## Formation energy, maximum zone-centre phonon frequency without LO shift and mean nearest-neighbour distance across crystals of four elements

For 10 crystals of four elements, we calculated the formation energy, maximum zone-centre phonon frequency without LO shift and mean nearest-neighbour distance. The calculations used SevenNet-l3i5 and were carried out in SevenNet.

```
crystal      structure  formation energy (eV/atom)  max. phonon at Γ, no LO shift (cm⁻¹)  mean nearest-neighbour distance (Å)
Ca2TiSnO6         Pmm2                       -2.59                                 750.9                                2.033
TaGaSn2O6       P4/mmm                       -1.83                                 727.6                                2.124
BaZr2SnO6         Amm2                       -2.80                                 667.8                                2.156
LaLuGa2S6       P4/mmm                       -0.86                                 377.9                                2.524
ScTaSn2O6       P4/mmm                       -2.24                                 740.2                                2.149
Na3Ga2In3N6        P-6                        0.15                                 562.5                                2.050
ZrHf2Pb3O9      P4/mmm                       -2.49                                 716.8                                2.252
CoNiPtRu          Pmmm                        0.06                                 243.5                                2.584
Zr2HfSiN2         Amm2                       -1.03                                 545.4                                2.246
Lu2YScO6        P4/mmm                       -2.66                                 752.1                                2.262
```

The maximum zone-centre phonon frequency without LO shift and the formation energy mostly pull in opposite directions. A higher maximum zone-centre phonon frequency without LO shift usually comes with a lower formation energy. Compare ScTaSn2O6 with BaZr2SnO6. The maximum zone-centre phonon frequency without LO shift is 740.2 cm⁻¹ for ScTaSn2O6 and 667.8 cm⁻¹ for BaZr2SnO6. The formation energy is -2.24 eV/atom for ScTaSn2O6 and -2.80 eV/atom for BaZr2SnO6. So ScTaSn2O6 has the higher maximum zone-centre phonon frequency without LO shift but the higher formation energy. The 6 crystals that contain oxygen have a mean formation energy of -2.44 eV/atom. The others average -0.42 eV/atom.